# Fermi velocity and density of states near the Fermi level of crystals of two elements

Below are 10 crystals of two elements. Their Fermi velocity and density of states near the Fermi level come from calculations with LDA in Elk. The crystal structures were relaxed with PBE before these calculations. The column with the mean atomic mass needs no calculation. The formula is enough to find it.

| crystal | structure | mean Fermi velocity (×10⁵ m/s) | mean atomic mass (u) | DOS within 0.2 eV of the Fermi level (states/eV per atom) |
|---|---|---|---|---|
| TiGe2 | I4/mmm | 4.1 | 64.38 | 0.9 |
| BaCd | CsCl type | 6.0 | 124.87 | 0.8 |
| ZrIr3 | Cu3Au type | 5.0 | 166.97 | 0.7 |
| NbRe | Cmmm | 6.9 | 139.56 | 0.6 |
| NbC | P6_3/mmc | 5.7 | 52.46 | 0.5 |
| HfH2 | fluorite | 2.8 | 60.17 | 0.4 |
| VB2 | P6/mmm | 4.8 | 24.19 | 0.4 |
| AlNi | R-3m | 6.3 | 42.84 | 0.4 |
| MoC | NiAs type | 3.7 | 53.98 | 0.4 |
| NbC | rock salt | 8.0 | 52.46 | 0.4 |

The Fermi velocity is highest for NbC (rock salt), at 8.0 ×10⁵ m/s. It is lowest for HfH2, at 2.8 ×10⁵ m/s. There is no clear trend between Fermi velocity and density of states near the Fermi level in this set of crystals. We split the table into two groups. The 3 crystals that contain niobium have a mean Fermi velocity of 6.9 ×10⁵ m/s. The others average 4.7 ×10⁵ m/s.